# Ionisation energy and minimum direct gap of films that contain antimony

The table lists the ionisation energy and minimum direct gap of 16 films that contain antimony. All values were calculated with PBE in CP2K 2026.2. Before these calculations, the structures had been relaxed with PBEsol.

| crystal | crystal structure | film | ionisation energy (eV) | minimum direct gap (eV) |
|---|---|---|---|---|
| Al2SbAs(11-20) | P3m1 | 4.2 Å | 5.6 | 1.80 |
| Al5Sb4As(11-20) | R3m | 4.3 Å | 5.3 | 1.67 |
| Al6SbAs3P2(10-10) | P31m | 18.1 Å | 5.2 | 1.55 |
| Al3Ga2Sb2As3(11-20) | R3m | 4.2 Å | 5.2 | 1.65 |
| Al4GaSb2P3(11-20) | R3m | 8.1 Å | 5.2 | 1.18 |
| Ga5Sb3As2(11-20) | R3m | 4.2 Å | 4.8 | 1.43 |
| Ga5SbAs4(100) | Imm2 | 6.1 Å | 4.8 | 0.41 |
| InAlSb2(11-20) | R3m | 9.0 Å | 4.7 | 1.06 |
| BiSbTe2Se(010) | Cm | 8.5 Å | 4.7 | 0.52 |
| Bi2Sb2Te5Se(010) | Cm | 4.3 Å | 4.7 | 1.18 |
| In3Sb2As(11-20) | P3m1 | 6.8 Å | 4.7 | 0.58 |
| Al2GaInSb4(11-20) | R3m | 11.0 Å | 4.7 | 0.72 |
| Ga5SbAs2P2(100) | Imm2 | 8.0 Å | 4.6 | 0.75 |
| AlIn2SbP2(010) | Imm2 | 10.6 Å | 4.6 | 0.65 |
| Sn2Sb2Te4Se(010) | Cm | 6.1 Å | 4.2 | 0.51 |
| SrCuSb(11-20) | P6_3/mmc | 6.7 Å | 3.8 | 0.31 |

Of all the crystals, Al2SbAs(11-20) has the largest minimum direct gap. It is 1.80 eV. At the other end stands SrCuSb(11-20), with 0.31 eV. There is a trend. A higher ionisation energy tends to go with a larger minimum direct gap.

Compare Ga5SbAs4(100) and Ga5SbAs2P2(100). The ionisation energy is higher for Ga5SbAs4(100), 4.8 eV against 4.6 eV. Still, the minimum direct gap of Ga5SbAs4(100) is smaller, 0.41 eV against 0.75 eV. On average, the minimum direct gap is 1.28 eV for the crystals that contain aluminium, of which there are 8. It is 0.71 eV for the rest.